Here we compare 8 sheets that contain selenium. For each one the table gives the effective hole mass, effective electron mass and band gap. The values come from LDA calculations in GPAW 26.7.0.

| crystal | form | hole mass (mₑ) | electron mass (mₑ) | band gap (eV) |
|---|---|---|---|---|
| InSe | 2 layers | 2.0 | 0.1 | 1.073 |
| MoSe2 | 3 layers | 1.0 | 0.6 | 0.910 |
| MoTeSe | 2 layers | 0.8 | 0.5 | 0.551 |
| HgSnSe2 | single layer | 0.7 | 0.3 | 1.313 |
| MnSnP2Se4S2 | single layer | 0.7 | 1.2 | 0.490 |
| PtSnSe4 | single layer | 0.4 | 0.4 | 0.734 |
| Pt2Sn2Se7S | single layer | 0.4 | 0.7 | 0.702 |
| Pt2Sn2Se5S3 | single layer | 0.4 | 0.6 | 0.664 |

- The effective electron mass of MnSnP2Se4S2 is 1.2 mₑ. This is the largest value here. The smallest value belongs to InSe, at 0.1 mₑ.
- The table shows a trend. The band gap is usually smaller in crystals whose effective electron mass is larger.
- An exception is Pt2Sn2Se7S against MoTeSe. Its effective electron mass is larger (0.7 mₑ against 0.5 mₑ), yet its band gap is larger (0.702 eV against 0.551 eV).
- Group the crystals. Those that contain sulfur (3 of them) average 0.8 mₑ in effective electron mass. The remaining ones average 0.4 mₑ.